The formation energy, density and volume per atom shown here were obtained from PBEsol calculations in GPAW 26.7.0 for 15 crystals of space group I4_1md. Unlike the other columns, the mean atomic mass did not come from the calculations, since it follows from the formula alone.

<table>
<tr><th>crystal</th><th>formation energy (eV/atom)</th><th>density (g/cm³)</th><th>mean atomic mass (u)</th><th>volume per atom (Å³)</th></tr>
<tr><td>SnSiO4</td><td>-2.126</td><td>5.814</td><td>35</td><td>10.033</td></tr>
<tr><td>HfSiO4</td><td>-2.953</td><td>7.290</td><td>45</td><td>10.272</td></tr>
<tr><td>TiRuO4</td><td>-2.051</td><td>5.696</td><td>35</td><td>10.346</td></tr>
<tr><td>HfVO4</td><td>-2.866</td><td>7.286</td><td>49</td><td>11.146</td></tr>
<tr><td>HfTiO4</td><td>-3.276</td><td>7.009</td><td>48</td><td>11.465</td></tr>
<tr><td>PdF4</td><td>-1.152</td><td>4.744</td><td>36</td><td>12.769</td></tr>
<tr><td>NbNO</td><td>-1.779</td><td>5.266</td><td>41</td><td>12.919</td></tr>
<tr><td>NbP</td><td>-1.114</td><td>6.617</td><td>62</td><td>15.543</td></tr>
<tr><td>TaAs</td><td>-0.604</td><td>12.424</td><td>128</td><td>17.099</td></tr>
<tr><td>NbAs</td><td>-0.754</td><td>8.133</td><td>84</td><td>17.132</td></tr>
<tr><td>YRhAs</td><td>-1.104</td><td>7.577</td><td>89</td><td>19.486</td></tr>
<tr><td>Al2TeS2</td><td>-0.856</td><td>3.277</td><td>49</td><td>24.900</td></tr>
<tr><td>Ga2TeS2</td><td>-0.571</td><td>4.323</td><td>66</td><td>25.441</td></tr>
<tr><td>BaSiGe</td><td>-0.461</td><td>5.056</td><td>79</td><td>26.061</td></tr>
<tr><td>In2TeS2</td><td>-0.463</td><td>4.545</td><td>84</td><td>30.792</td></tr>
</table>

I found that a higher formation energy usually went together with a larger volume per atom. SnSiO4 and HfTiO4 went against this. With -2.126 eV/atom, SnSiO4 had a higher formation energy than HfTiO4, which had -3.276 eV/atom. Even so, the volume per atom of SnSiO4, 10.033 Å³, was smaller than that of HfTiO4, 11.465 Å³. A second departure from the tendency appeared for TaAs against YRhAs. The higher formation energy belonged to TaAs (-0.604 eV/atom, compared with -1.104 eV/atom for YRhAs), but the volume per atom we calculated for TaAs (17.099 Å³) is smaller than that for YRhAs (19.486 Å³).